Below are PBE+D3(BJ) values of band gap and electron affinity for 17 films that contain sulfur, all calculated with VASP 6.6.1. Crystal structures were taken from earlier PBE relaxations.

```
crystal,crystal structure,film,band gap (eV),electron affinity (eV)
CsGaS2(001),C2/c,8.3 Å,2.582,2.65
MgCdS2(11-20),P3m1,6.2 Å,2.556,3.64
RbLuSO(11-20),R3m,7.4 Å,2.434,1.82
ZnHgSeS(11-20),P3m1,4.1 Å,2.042,3.94
SrCaTeS(11-20),R3m,8.8 Å,2.026,2.37
CdZnS2(11-20),R3m,6.0 Å,2.016,3.94
Zn3TeSeS(010),Cm,6.1 Å,1.993,3.63
Zn5Se3S2(100),I-4m2,8.0 Å,1.973,3.81
Cd2SeS(11-20),P3m1,6.4 Å,1.834,4.11
LaSO(110),Cmce,10.9 Å,1.812,1.89
AlAgSeS(010),Cc,12.5 Å,1.685,4.09
CdS(10-10),wurtzite,7.3 Å,1.618,4.35
AgGaS2(110),I-42d,8.2 Å,1.601,4.36
LaAgSO(100),P4/nmm,4.1 Å,1.432,3.35
Ag2S(010),Cmcm,14.8 Å,1.224,4.23
SnSeS(110),Imma,5.4 Å,0.903,4.80
ZnHg2SeS2(11-20),P3m1,10.4 Å,0.784,4.77
```

The electron affinity is usually smaller where the band gap is larger. Compared with LaSO(110), ZnHgSeS(11-20) has a larger band gap (2.042 eV versus 1.812 eV) and yet a larger electron affinity (3.94 eV versus 1.89 eV). For ZnHgSeS(11-20) and SrCaTeS(11-20), the band gap is almost the same, 2.042 eV and 2.026 eV, whereas the electron affinity is clearly different, 3.94 eV and 2.37 eV. The largest band gap in the table belongs to CsGaS2(001) (2.582 eV), the smallest band gap to ZnHg2SeS2(11-20) (0.784 eV).